Crystals of space group I-4m2: bulk modulus and elastic constant C13

The table below gives the bulk modulus and elastic constant C13 of 11 crystals of space group I-4m2, which I calculated with PET-OMat-S in UPET. Unlike the other columns, the mean atomic mass is fixed by the formula.

| crystal | mean atomic mass (u) | bulk modulus (GPa) | C13 (GPa) |
|---|---|---|---|
| Ga3B2N5 | 30.1 | 225.2 | 156.0 |
| Ta4CN2 | 109.1 | 305.4 | 149.0 |
| HfFePdSi2 | 79.4 | 176.3 | 121.7 |
| TiFePdSi2 | 53.3 | 162.8 | 119.9 |
| Si4GeC5 | 24.5 | 198.2 | 116.1 |
| ZrFePdSi2 | 61.9 | 165.9 | 116.1 |
| VSi2BiO8 | 37.0 | 156.4 | 111.2 |
| Al2GaAsN2 | 37.8 | 119.0 | 91.5 |
| Li2NiCuO4 | 25.0 | 120.9 | 66.6 |
| In5As4N | 88.8 | 55.7 | 43.6 |
| Al2InSb2As | 81.2 | 49.1 | 37.6 |

Crystals with a higher elastic constant C13 mostly have a higher bulk modulus as well. TiFePdSi2 and Si4GeC5 go against this: TiFePdSi2 has the higher elastic constant C13 of the two (119.9 GPa against 116.1 GPa), yet its bulk modulus is lower (162.8 GPa against 198.2 GPa). At the top end of bulk modulus is Ta4CN2 with 305.4 GPa. At the bottom end is Al2InSb2As with 49.1 GPa. Among the 3 entries that contain arsenic, the bulk modulus averages 74.6 GPa. The remaining crystals average 188.9 GPa.